**Results for films that contain indium: ionisation energy and band gap**

You'll find 10 films that contain indium listed below together with their ionisation energy and band gap, each calculated with PBEsol using the unnamed plane-wave code.

```
crystal             crystal structure                    film  ionisation energy (eV)  band gap (eV)
In4As2PN(11-20)                   R3m                   4.1 Å                    5.37          1.554
AlGaIn2As4(010)                    Cm                   4.2 Å                    5.27          1.579
Al2In3As5(11-20)                  R3m                   8.4 Å                    5.11          1.079
AlGaIn3As5(010)                    Cm                   8.4 Å                    5.03          0.999
InBP2(11-20)                      R3m                   7.3 Å                    5.02          0.540
Al2Ga3InSb6(10-10)               P31m                   6.6 Å                    5.00          0.491
In5As3N2(11-20)                   R3m                   7.9 Å                    4.94          0.436
In2CuAsSe2(100)                 I-4m2                   8.4 Å                    4.74          0.289
YSc4InN6(110)                       –  9 Å, In at the surface                    4.21          0.412
YScInN3(11-20)                   P3m1                   8.3 Å                    3.61          0.798
```

If you compare two crystals, the one with the larger band gap usually has the higher ionisation energy as well. Take YScInN3(11-20) and In5As3N2(11-20), which do not fit: the band gap of YScInN3(11-20) is larger (0.798 eV, against 0.436 eV for In5As3N2(11-20)), whilst its ionisation energy is lower (3.61 eV, against 4.94 eV). Of all the crystals here, In4As2PN(11-20) has the highest ionisation energy (5.37 eV) and YScInN3(11-20) the lowest (3.61 eV). The 6 crystals that contain arsenic have a mean ionisation energy of 5.08 eV, compared with 4.46 eV for the rest.